**Crystals of three elements: volume per atom and density**

11 crystals of three elements were calculated with PBE in the unnamed plane-wave code. The table gives their volume per atom and density. Unlike the other columns, mean atomic mass follows directly from the formula.

\begin{tabular}{lrrrr}
\hline
crystal & structure & mean atomic mass (u) & volume per atom (Å³) & density (g/cm³) \\
\hline
KNaSi7 & P3m1 & 28.7 & 20.2 & 2.4 \\
ScTi3Al12 & P4mm & 32.0 & 16.2 & 3.3 \\
WSi3O8 & Pmm2 & 33.0 & 8.9 & 6.1 \\
Ti2NbAl8 & Cm & 36.8 & 16.1 & 3.8 \\
ZrP2S6 & P4\_2/m & 38.4 & 25.3 & 2.5 \\
MgSnO2 & P4/nmm & 43.8 & 15.7 & 4.6 \\
AlIn2P3 & Imm2 & 58.3 & 24.4 & 4.0 \\
TiCoAs & half-Heusler & 60.6 & 14.7 & 6.8 \\
TaWS8 & P422 & 62.1 & 18.8 & 5.5 \\
NaBiO2 & P4mm & 66.0 & 16.9 & 6.5 \\
YRh3C & Pm-3m & 81.9 & 14.5 & 9.4 \\
\hline
\end{tabular}

A higher density tends to go with a higher mean atomic mass in this set. Counterexample: WSi3O8, density 6.1 g/cm³, mean atomic mass 33.0 u, against AlIn2P3, density 4.0 g/cm³, mean atomic mass 58.3 u. The density is higher for WSi3O8, the mean atomic mass lower. The heavier atoms of AlIn2P3 do not make it denser than WSi3O8. Each atom in AlIn2P3 occupies 24.4 Å³, against 8.9 Å³ in WSi3O8, and density is mean atomic mass over volume per atom. The density ranges from 2.4 g/cm³ for KNaSi7 to 9.4 g/cm³ for YRh3C.